Table of mean nearest-neighbour distance, density, effective electron mass and minimum direct gap, crystals that contain oxygen

The table lists mean nearest-neighbour distance, density, effective electron mass and minimum direct gap for 10 crystals that contain oxygen, calculated with PBE+U in Quantum ESPRESSO 7.5.

```
crystal,structure,mean nearest-neighbour distance (Å),density (g/cm³),electron mass (mₑ),minimum direct gap (eV)
LaCuSO,P4/nmm,2.4199,5.9,0.345,2.18
SrTiO3,cubic perovskite,2.1403,4.9,0.657,2.62
MgTiO3,cubic perovskite,2.0789,3.5,0.310,2.22
HfTiPb2O6,P4mm,2.0641,8.8,0.328,2.87
HfTiPb2O6,Pmm2,2.0588,8.7,0.329,2.62
ZrTiPb2O6,Pmm2,2.0462,7.5,0.340,2.59
HfGeO4,Cmmm,1.9593,7.7,0.327,1.54
Ti2N2O,Cmc2_1,1.8673,2.7,0.989,2.33
SnSiO4,F-43m,1.6713,2.6,0.470,2.80
TiSiO4,F-43m,1.6627,1.8,4.386,4.42
```

HfTiPb2O6 (P4mm) has the highest density, 8.8 g/cm³. TiSiO4 has the lowest, 1.8 g/cm³. In most pairs of crystals, the one with the higher density has the smaller effective electron mass. HfTiPb2O6 (Pmm2) and MgTiO3 go against this tendency. HfTiPb2O6 (Pmm2) has the higher density (8.7 g/cm³ against 3.5 g/cm³), yet its effective electron mass is larger: 0.329 mₑ against 0.310 mₑ. For the 3 crystals that contain hafnium, the mean density comes to 8.4 g/cm³. The other crystals give 4.1 g/cm³. Whether all of these crystals can be made is not settled by calculations of this kind. Some are known only on paper.